Listed here are 7 crystals of space group Cm together with their maximum zone-centre phonon frequency without LO shift, transverse speed of sound and longitudinal speed of sound, each value having been calculated at the MACE-MPA-0 level in MACE.

\begin{tabular}{lrrr}
\hline
crystal & max. phonon at Γ, no LO shift (cm⁻¹) & transverse speed of sound (km/s) & longitudinal speed of sound (km/s) \\
\hline
Ta3Si4Ge2C5 & 673.1 & 2.90 & 5.25 \\
Sc2TiSnO7 & 861.5 & 3.39 & 6.84 \\
Ti3NbO8 & 706.3 & 3.53 & 7.40 \\
GeSnO3 & 823.0 & 2.25 & 3.84 \\
Li2TaNbO6 & 879.8 & 2.46 & 5.96 \\
TaNb2CoRu8 & 201.0 & 2.97 & 5.83 \\
ZrHfN2O & 685.6 & 3.03 & 5.95 \\
\hline
\end{tabular}

The longitudinal speed of sound ranges from 3.84 km/s for GeSnO3 to 7.40 km/s for Ti3NbO8. As a rule, those crystals whose transverse speed of sound is higher also have a longitudinal speed of sound that is higher. Not every crystal fits. TaNb2CoRu8 has a higher transverse speed of sound than Li2TaNbO6 (2.97 km/s against 2.46 km/s), but a lower longitudinal speed of sound (5.83 km/s against 5.96 km/s).